Shown below are 13 sheets that contain antimony with their ionisation energy and minimum direct gap. All values were calculated with PBEsol+D3(BJ) using GPAW. Structural relaxation was done beforehand with PBE+D3(BJ), a different method from that of the calculations themselves.

```
crystal               form  ionisation energy (eV)  minimum direct gap (eV)
Sb2Te2Se          3 layers                   4.732                     0.23
Sb4Se3S3          2 layers                   5.403                     0.34
BiSbTe3           3 layers                   4.649                     0.36
BiSb3Te6          2 layers                   4.797                     0.42
Bi3SbTe6          2 layers                   4.935                     0.49
Bi4Sb2Te9         2 layers                   4.745                     0.53
Sb2Te3        single layer                   4.790                     1.00
Bi2Sb4Te6Se3  single layer                   4.979                     1.05
Bi2Sb2Te3S3   single layer                   5.350                     1.12
BiSbS3        single layer                   5.951                     1.23
Sb2S3         single layer                   6.003                     1.30
SbAsI6            2 layers                   5.740                     2.01
SbBr3         single layer                   6.709                     2.60
```

As a rule, the crystals with the higher ionisation energy are also those whose minimum direct gap is larger. Sb4Se3S3 and Sb2Te3 go against this tendency. The ionisation energy of Sb4Se3S3 is higher (5.403 eV against 4.790 eV), while its minimum direct gap is smaller: 0.34 eV against 1.00 eV. Of the crystals in the table, SbBr3 has the largest minimum direct gap at 2.60 eV, and Sb2Te2Se has the smallest, at 0.23 eV. Grouping the table shows a mean minimum direct gap of 0.65 eV among the 8 crystals that contain tellurium and of 1.50 eV among the remainder.